The table lists the elastic constant C13 and formation energy of 12 crystals of space group P4/mmm that contain nitrogen, calculated with PET-OMAD-S in UPET.

\begin{tabular}{lrr}
\hline
crystal & C13 (GPa) & formation energy (eV/atom) \\
\hline
CaMg2BiN & 31.5 & -0.751 \\
CsN3 & 12.1 & -0.259 \\
Sc2AlBN4 & 127.9 & -0.834 \\
TaMoN2 & 175.8 & -0.697 \\
Li2PbAsN & 25.9 & -0.055 \\
Li2PbPN & 26.9 & -0.022 \\
YInN2 & 95.2 & -0.824 \\
CaMg2AsN & 29.8 & -0.914 \\
YScIn2N4 & 100.9 & -0.848 \\
RbN3 & 12.0 & -0.239 \\
KN3 & 11.7 & -0.243 \\
Nb4CN3 & 140.7 & -1.050 \\
\hline
\end{tabular}

For the formation energy, the extremes are Li2PbPN at −0.022 eV/atom and Nb4CN3 at −1.050 eV/atom. In most cases, a crystal with a higher elastic constant C13 has a lower formation energy. The tendency does not hold for TaMoN2 and CaMg2AsN: TaMoN2 has the higher elastic constant C13, 175.8 GPa against 29.8 GPa, but a higher formation energy, −0.697 eV/atom against −0.914 eV/atom. A second exception involves Li2PbPN and KN3. Li2PbPN has the higher elastic constant C13 (26.9 GPa against 11.7 GPa), yet its formation energy of −0.022 eV/atom is higher than the −0.243 eV/atom found for KN3. The series KN3 −0.243 eV/atom, RbN3 −0.239 eV/atom, CsN3 −0.259 eV/atom replaces one element by the next in its group, yet the formation energy rises at some steps and falls at others.